The following table contains calculated values of the gap between filled and empty levels and defect formation energy for 11 point defects in crystals that contain aluminium. The calculations were performed in Quantum ESPRESSO 7.5 with PBEsol.

| crystal | crystal structure | defect | gap between filled and empty levels (eV) | defect formation energy (eV) |
|---|---|---|---|---|
| AlF3 | R-3c | Al vacancy, cell of 31 atoms | 0.2 | 3.9 |
| AlIn2Sb3 | I-4m2 | Al vacancy, cell of 29 atoms | 0.0 | 2.3 |
| Al2Ga3InP6 | R3 | Al vacancy (site 1 of 2), cell of 23 atoms | 0.0 | 4.7 |
| Al5GaP6 | P31m | Ga-on-Al antisite (site 1 of 2), cell of 36 atoms | 1.6 | 0.4 |
| Sc3AlGaN5 | I4mm | Sc-on-Al antisite, cell of 50 atoms | 0.2 | -2.2 |
| AlGa2InO6 | R3 | Al-on-Ga antisite (site 2 of 2), cell of 40 atoms | 2.7 | -2.8 |
| Al2GaIn2P5 | R3m | In vacancy (site 2 of 2), cell of 29 atoms | 0.0 | 3.7 |
| Al4GaB3P8 | Cm | P vacancy (site 1 of 6), cell of 31 atoms | 0.0 | 2.0 |
| AlGa2AsP2 | Cm | P-on-As antisite, cell of 36 atoms | 1.4 | -0.2 |
| AlGaIn2N4 | I-4 | In vacancy (site 1 of 2), cell of 31 atoms | 0.0 | 5.7 |
| Al2AsP | R3m | Al-on-P antisite, +4.5% biaxial strain in the (0001) plane, cell of 28 atoms | 0.4 | 3.4 |

A tendency is apparent: where the defect formation energy is higher, the gap between filled and empty levels is usually smaller. One exception is the Al vacancy in AlF3, compared with the P vacancy in Al4GaB3P8. Although the defect formation energy of the Al vacancy in AlF3 is higher (3.9 eV against 2.0 eV), its gap between filled and empty levels (0.2 eV) is larger than that of the P vacancy in Al4GaB3P8 (0.0 eV).

Only neutral defects are considered here. Atoms added or removed are exchanged with the pure elements.